Films with (11-20) faces that contain aluminium: surface energy and mean nearest-neighbour distance

The 12 films with (11-20) faces that contain aluminium in this table are compared by surface energy and mean nearest-neighbour distance. The calculations used PET-OMat-S and were run in UPET 0.3.1.

```
crystal           crystal structure    film  surface energy (J/m²)  mean nearest-neighbour distance (Å)
GaAlN2(11-20)                  P3m1   9.4 Å                    2.0                                 1.88
Al2InN3(11-20)                 P3m1   8.1 Å                    1.5                                 1.90
TiAl(11-20)                 WC type   7.2 Å                    1.5                                 2.76
Sc2Al(11-20)               P6_3/mmc   7.3 Å                    1.2                                 2.89
Al2GaCu2(11-20)                P3m1   4.1 Å                    0.9                                 2.51
GaAlP2(11-20)                  P3m1   9.7 Å                    0.7                                 2.35
Al3As2P(11-20)                 P3m1   8.0 Å                    0.7                                 2.40
AlB4As5(11-20)                  R3m   3.5 Å                    0.7                                 2.02
GaAlAs2(11-20)                 P3m1   6.0 Å                    0.6                                 2.46
Ga3AlAs4(11-20)                P3m1  10.0 Å                    0.5                                 2.47
Al2Ga3P4N(11-20)                R3m   3.7 Å                    0.5                                 2.17
Al2PN(11-20)                    R3m   3.5 Å                    0.4                                 1.94
```

The mean nearest-neighbour distance is largest for Sc2Al(11-20) (2.89 Å) and smallest for GaAlN2(11-20) (1.88 Å). The table shows no clear relation between mean nearest-neighbour distance and surface energy.